### Crystals of space group I4/mmm and their calculated densities of states near the Fermi level

Listed here are 6 crystals of space group I4/mmm together with their densities of states near the Fermi level, which were computed with LAK using VASP. The calculations start from structures that had already been relaxed with r2SCAN. The column of mean atomic masses is taken from the formulas and does not come from the calculations.

| crystal | mean atomic mass (u) | DOS within 0.2 eV of the Fermi level (states/eV per atom) |
|---|---|---|
| Nb3Au2 | 134.53 | 0.643 |
| Sr2Ti2Bi2OF2 | 82.55 | 0.417 |
| HfAl3 | 64.86 | 0.269 |
| Sr2Ti2Sb2OF2 | 63.17 | 0.411 |
| Sr2Ti2As2OF2 | 52.76 | 0.387 |
| Sr2Ti2P2OF2 | 42.99 | 0.380 |

In general, a higher density of states near the Fermi level goes along with a higher mean atomic mass in this set. The tendency does not hold for every pair. Sr2Ti2As2OF2 has the higher density of states near the Fermi level (0.387 states/eV per atom against 0.269 states/eV per atom for HfAl3), yet its mean atomic mass of 52.76 u is lower than that of HfAl3, at 64.86 u.

The density of states near the Fermi level is highest for Nb3Au2, at 0.643 states/eV per atom, and lowest for HfAl3, at 0.269 states/eV per atom. Going down the group in the series Sr2Ti2P2OF2 0.380 states/eV per atom, Sr2Ti2As2OF2 0.387 states/eV per atom, Sr2Ti2Sb2OF2 0.411 states/eV per atom, Sr2Ti2Bi2OF2 0.417 states/eV per atom, the density of states near the Fermi level rises at each step.